The table below lists the substitution energy, change in volume per atom and maximum atomic spin moment of 16 point defects in crystals that contain oxygen, all calculated with r2SCAN in the unnamed code.

```
crystal   crystal structure                      defect  substitution energy (eV)  change in volume (%)  max. spin moment of an atom (μB)
BaTiO3                  R3m  Na-doped, cell of 45 atoms                       5.1                  -1.2                               0.0
Zr3HfO8               I-42m   Y-doped, cell of 48 atoms                       2.6                   1.0                               0.1
Li7TaO6                  R3  Zn-doped, cell of 28 atoms                       4.0                   4.5                               0.1
Y2O3                  P-3m1  Cd-doped, cell of 45 atoms                       8.5                   0.5                               0.1
MgGaInO4                R3m  Cd-doped, cell of 28 atoms                       3.2                   0.7                               0.2
ScSbO4                  I-4  Cd-doped, cell of 48 atoms                       8.9                  -3.0                               0.2
ZnWO4                  P2/c   P-doped, cell of 24 atoms                       6.2                  17.9                               0.3
MgWO4                  P2/c   P-doped, cell of 24 atoms                       7.2                  11.5                               0.4
HfGeO4               I4_1/a  Nb-doped, cell of 24 atoms                       3.6                  -0.8                               0.6
HfO2                   Pbca   N-doped, cell of 48 atoms                       5.6                   0.3                               0.6
AlGaO3                  R32  Ce-doped, cell of 40 atoms                       1.8                   4.8                               0.9
MgVO3                  Cmcm   S-doped, cell of 40 atoms                       3.5                   2.0                               0.9
TaIrO4               Pmn2_1   V-doped, cell of 24 atoms                      -0.1                  -1.8                               1.5
NiO                    R-3m  Te-doped, cell of 28 atoms                       6.2                   5.6                               1.6
Ni2SiO4              spinel  Cu-doped, cell of 28 atoms                       1.4                   0.3                               1.7
Li2MnO3                C2/m   P-doped, cell of 36 atoms                       6.9                   5.5                               2.5
```

Among these crystals, Cd-doped ScSbO4 has the highest substitution energy (8.9 eV). The lowest value, -0.1 eV, is found for V-doped TaIrO4. In this set of crystals, the substitution energy does not tell us much about the maximum atomic spin moment. The two show no clear connection.